Calculated surface energy, mean nearest-neighbour distance and ionisation energy for films with (10-10) faces

Below you will find 12 films with (10-10) faces. Their surface energy, mean nearest-neighbour distance and ionisation energy were calculated with PBEsol, and Quantum ESPRESSO was the program used.

```
crystal           crystal structure    film  surface energy (J/m²)  mean nearest-neighbour distance (Å)  ionisation energy (eV)
HgTe(10-10)                wurtzite   4.0 Å                  0.144                                2.762                   5.038
CdPbSe2(10-10)               P6_3mc  11.0 Å                  0.184                                2.688                   5.284
InAs(10-10)                wurtzite   3.7 Å                  0.421                                2.600                   5.065
CdPbS2(10-10)                  R-3m   5.8 Å                  0.516                                2.561                   5.073
GaInO3(10-10)              P6_3/mmc  11.5 Å                  1.047                                1.969                   6.038
MgZn5O6(10-10)                 P31m  14.6 Å                  1.063                                1.940                   6.271
RhAgO2(10-10)              P6_3/mmc   7.9 Å                  1.154                                2.023                   4.739
LiGaPb2O6(10-10)              P-31m  18.7 Å                  1.214                                1.996                   6.394
AlGa5N6(10-10)                 P31m  14.3 Å                  1.884                                1.899                   5.987
Al5GaN6(10-10)                 P31m   9.4 Å                  2.398                                1.850                   5.896
Mg2ZnO3(10-10)                P-3m1   7.8 Å                  2.650                                1.957                   4.060
Sc2AlN3(10-10)                P-3m1  10.7 Å                  3.218                                2.022                   3.967
```

As a general pattern, the surface energy tends to be lower where the mean nearest-neighbour distance is larger. Some crystals may not follow it. Exceptions do occur, such as Sc2AlN3(10-10) compared with MgZn5O6(10-10). With 2.022 Å against 1.940 Å, Sc2AlN3(10-10) has the larger mean nearest-neighbour distance, but its surface energy (3.218 J/m²) is higher than that of MgZn5O6(10-10) (1.063 J/m²). A second exception appears when we compare RhAgO2(10-10) with GaInO3(10-10). Of the two, RhAgO2(10-10) has the larger mean nearest-neighbour distance (2.023 Å against 1.969 Å), yet its surface energy is higher than that of GaInO3(10-10) (1.154 J/m² against 1.047 J/m²).